Crystals of three elements: band gaps

For this report I calculated the band gaps of 10 crystals of three elements, using HSE03 in the unnamed code, and the results are gathered in the table below. Before these calculations, the structures were relaxed using a different method, r2SCAN. The mean atomic mass in the table is not a calculated result, as it follows directly from the chemical formula.

| crystal | structure | mean atomic mass (u) | band gap (eV) |
|---|---|---|---|
| Ta2Cu5Rh | Amm2 | 97.82 | 0.00 |
| CsSeN | Amm2 | 75.30 | 0.00 |
| Zr3TaC4 | Pm-3m | 62.83 | 0.00 |
| CuAuSn | I4/mmm | 126.41 | 0.00 |
| Si7Ge4Sn | Cm | 50.49 | 0.42 |
| Sc4GaN5 | Immm | 31.96 | 1.28 |
| Fe2CoO4 | spinel | 33.52 | 1.92 |
| HfGeO3 | cubic perovskite | 59.82 | 2.37 |
| MgZn4O5 | Imm2 | 36.58 | 2.58 |
| Li2SO4 | P2_1/c | 15.71 | 7.87 |

Crystals whose mean atomic mass is higher mostly turn out to have a smaller band gap. HfGeO3 goes against this. Its mean atomic mass is higher than that of Sc4GaN5 (59.82 u against 31.96 u), yet its band gap is larger (2.37 eV against 1.28 eV). Taking the 4 crystals that contain oxygen on their own gives a mean band gap of 3.69 eV, while the rest of the table averages 0.28 eV.